**Calculated effective electron mass and band gap for crystals with the zinc-blende structure**

For 9 crystals with the zinc-blende structure, the effective electron mass and band gap were calculated with GLLB-SC using GPAW 26.7.0, and the results are collected below. Before these calculations, all structures had been relaxed with HSE06. Unlike the other columns, the mean atomic mass is not computed but simply read off from the formula.

| crystal | electron mass (mₑ) | band gap (eV) | mean atomic mass (u) |
|---|---|---|---|
| BeTe | 0.36 | 3.1 | 68.3 |
| BeSe | 0.35 | 4.2 | 44.0 |
| GeC | 0.33 | 2.7 | 42.3 |
| SiC | 0.30 | 2.5 | 20.0 |
| MgSe | 0.24 | 5.0 | 51.6 |
| GaN | 0.18 | 3.0 | 41.9 |
| ZnTe | 0.09 | 1.9 | 96.5 |
| CdSe | 0.09 | 1.4 | 95.7 |
| InP | 0.08 | 1.4 | 72.9 |

The effective electron mass ranges from 0.08 mₑ for InP up to 0.36 mₑ for BeTe. A larger effective electron mass tends to come with a larger band gap in this table. BeTe does not fit this tendency. Its effective electron mass is larger than that of MgSe (0.36 mₑ against 0.24 mₑ), yet its band gap is smaller (3.1 eV against 5.0 eV).